The table below lists 14 crystals of space group I-42m with their maximum zone-centre phonon frequency without LO shift and minimum optical phonon frequency, all of them calculated with PET-OMat-S in UPET.

\begin{tabular}{lrr}
\hline
crystal & max. phonon at Γ, no LO shift (cm⁻¹) & min. optical phonon at Γ (cm⁻¹) \\
\hline
Zr2HfSiO8 & 816.16 & 120.8 \\
Co4PtRuSi6 & 396.32 & 84.1 \\
Zr2HfVO8 & 708.51 & 82.5 \\
HfCo4Ge6 & 324.09 & 71.1 \\
TiCoCu2Se4 & 293.04 & 52.1 \\
Ag3AsSe4 & 227.80 & 27.4 \\
Ga2TlCuTe4 & 166.48 & 20.2 \\
Rb3SbSe4 & 238.87 & 16.9 \\
Nb3P & 380.90 & -57.3 \\
NaHf2SbO6 & 804.76 & -178.7 \\
ScZr2AgO6 & 776.87 & -227.2 \\
ScHf2AgO6 & 803.71 & -231.1 \\
ScAgSn2O6 & 731.60 & -261.5 \\
RbV2BiO6 & 748.89 & -621.4 \\
\hline
\end{tabular}

Zr2HfSiO8 comes out with the highest minimum optical phonon frequency in the table, 120.8 cm⁻¹, while RbV2BiO6 has the lowest, −621.4 cm⁻¹. If you try to line up the minimum optical phonon frequencies against the maximum zone-centre phonon frequencies without LO shift, no clear pattern comes out for these crystals. The 7 crystals that contain oxygen have a mean minimum optical phonon frequency of −188.1 cm⁻¹, while the others average 30.6 cm⁻¹. Co4PtRuSi6 and Zr2HfVO8 have nearly the same minimum optical phonon frequency, 84.1 cm⁻¹ and 82.5 cm⁻¹, yet their maximum zone-centre phonon frequencies without LO shift are clearly apart, at 396.32 cm⁻¹ and 708.51 cm⁻¹. A quick word on the negative numbers below. They are imaginary phonon frequencies written with a minus sign, and having even one of them means this form of the structure is not stable.